Computed minimum optical phonon frequency, elastic constant C44, longitudinal speed of sound and density for a set of crystals that contain palladium

The table below lists the minimum optical phonon frequency, elastic constant C44, longitudinal speed of sound and density of 8 crystals that contain palladium, all calculated with EAM in LAMMPS 22 Jul 2025.

| crystal | structure | min. optical phonon at Γ (cm⁻¹) | C44 (GPa) | longitudinal speed of sound (km/s) | density (g/cm³) |
|---|---|---|---|---|---|
| PdPt3 | Cu3Au type | 103 | 81.9 | 4.378 | 19.259 |
| FePd3Pt4 | P-4m2 | 88 | 95.3 | 4.607 | 16.711 |
| Ni3PdPt4 | P4mm | 88 | 90.2 | 4.291 | 16.608 |
| Fe2Pd3Pt3 | P4mm | 89 | 95.7 | 4.622 | 15.194 |
| Ni2PdPt | I-4m2 | 140 | 80.0 | 4.479 | 13.605 |
| Fe3Pd2 | I4/mmm | 124 | 102.3 | 4.883 | 9.910 |
| CoCuPd | P-3m1 | 45 | 41.4 | 4.693 | 9.867 |
| Fe2CoPd | R3m | 73 | 44.3 | 4.800 | 9.187 |

- There is a general tendency for the density to be lower where the longitudinal speed of sound is higher.
- One exception is PdPt3: its longitudinal speed of sound of 4.378 km/s is higher than that of Ni3PdPt4 (4.291 km/s), but its density, 19.259 g/cm³, is higher than the 16.608 g/cm³ of Ni3PdPt4.
- In this set, no crystal exceeds Fe3Pd2 in longitudinal speed of sound (4.883 km/s), and none falls below Ni3PdPt4 (4.291 km/s).